**Lattice parameter a, elastic constant C12 and shear modulus across crystals of the CsCl type**

The table lists lattice parameter a, elastic constant C12 and shear modulus for 15 crystals of the CsCl type. All values were calculated with PET-MAD-S 1.6 in UPET.

```
crystal,a (Å),C12 (GPa),shear modulus (GPa)
CsI,4.6001,5.3,8.03
LiPb,3.5449,29.6,10.25
CdAu,3.3521,99.0,13.34
LiAg,3.1486,39.8,13.45
LiSc,3.4878,46.0,22.28
YCu,3.4641,46.5,32.78
GaNi,2.8786,139.4,39.57
ScRu,3.1949,75.2,54.61
NbMo,3.2303,91.4,60.88
ZrRu,3.2704,64.5,61.87
ZrOs,3.2723,96.9,75.07
GaRu,2.9982,141.3,76.90
HfOs,3.2453,98.3,109.85
OsSi,2.9308,167.3,140.19
AlCo,2.8205,80.9,143.50
```

Where the shear modulus is higher, the lattice parameter a is mostly smaller. Exceptions exist. Take HfOs: its shear modulus, 109.85 GPa, is higher than that of GaNi, 39.57 GPa. Yet its lattice parameter a, 3.2453 Å, is larger than that of GaNi, 2.8786 Å.